We look at the minimum direct gaps of 10 crystals that contain magnesium. The numbers are calculated, not measured. The method is HSE06@PBE, and the program is GPAW 26.7.0. The atomic positions and cells had already been relaxed with PBEsol. Mean atomic mass needs no calculation of the crystal. The formula fixes it.

| crystal | mean atomic mass (u) | minimum direct gap (eV) |
|---|---|---|
| CsMgF3 (cubic perovskite) | 42.8 | 9.1 |
| K2BaMgP2O8 (P-3m1) | 30.7 | 7.5 |
| RbMgHBr2 (Pmmm) | 54.1 | 5.3 |
| MgTaNbO6 (P4_2nm) | 43.8 | 4.5 |
| Sr2MgSO6 (Fm-3m) | 32.8 | 4.2 |
| BaMg2As2 (P-3m1) | 67.2 | 2.2 |
| Mg2ZrPbO6 (Fm-3m) | 44.3 | 2.2 |
| MgZn2CdSe4 (P3m1) | 72.9 | 2.0 |
| Mg2Ge (antifluorite) | 40.4 | 1.7 |
| MgZrN2 (Ima2) | 35.9 | 1.2 |

The minimum direct gap does not follow the mean atomic mass in any clear way. Neither rises nor falls with the other. CsMgF3 has the largest minimum direct gap here, 9.1 eV. MgZrN2 has the smallest, 1.2 eV.